### Computed maximum shift of a host atom, density of states near the Fermi level, outward shift of the neighbours and defect formation energy of point defects in crystals that contain lithium

This memo covers 8 point defects in crystals that contain lithium. For each one the table gives maximum shift of a host atom, density of states near the Fermi level, outward shift of the neighbours and defect formation energy, as calculated with PBEsol in VASP 6.6.1.

| crystal | crystal structure | defect | max. shift of a host atom (Å) | DOS within 0.4 eV of the Fermi level (states/eV per atom) | mean outward shift of neighbours (Å) | defect formation energy (eV) |
|---|---|---|---|---|---|---|
| Li2Mg3Au | P-3m1 | Mg vacancy (8-fold site), cell of 35 atoms | 0.543 | 0.37 | -0.40 | 1.0 |
| Li2CdAu | Heusler | Cd vacancy, cell of 31 atoms | 0.198 | 0.30 | -0.20 | 0.7 |
| LiAl2Rh | Heusler | Al vacancy, cell of 31 atoms | 0.278 | 0.37 | -0.11 | 2.2 |
| LiMnAs | P4/nmm | Mn-on-Li antisite, cell of 24 atoms | 0.074 | 0.40 | -0.04 | 1.8 |
| NaLiAu2Ge2 | Imm2 | Li-on-Na antisite, cell of 24 atoms | 0.127 | 0.27 | -0.03 | -0.3 |
| NaLiPt4 | F-43m | Pt-on-Li antisite, cell of 24 atoms | 0.027 | 0.57 | -0.02 | 2.7 |
| Li2AlAuAs2 | R3m | Au-on-Al antisite, cell of 24 atoms | 0.240 | 0.18 | 0.07 | 0.1 |
| Li2InNi | F-43m | In-on-Li antisite (next to 4 In and 4 Li), cell of 32 atoms | 0.135 | 0.42 | 0.11 | 0.5 |

Sorting by density of states near the Fermi level mostly sorts by defect formation energy as well: crystals with a higher density of states near the Fermi level generally show a higher defect formation energy. The In-on-Li antisite in Li2InNi goes against this: its density of states near the Fermi level is higher than that of the Al vacancy in LiAl2Rh (0.42 states/eV per atom against 0.37 states/eV per atom), yet its defect formation energy is lower (0.5 eV against 2.2 eV).

Averaged over the 4 crystals that contain gold, the defect formation energy is 0.4 eV. The others average 1.8 eV. The defect formation energy is highest for the Pt-on-Li antisite in NaLiPt4, at 2.7 eV, and lowest for the Li-on-Na antisite in NaLiAu2Ge2, at -0.3 eV.

Defect energies are for neutral defects, with atoms exchanged with the pure elements.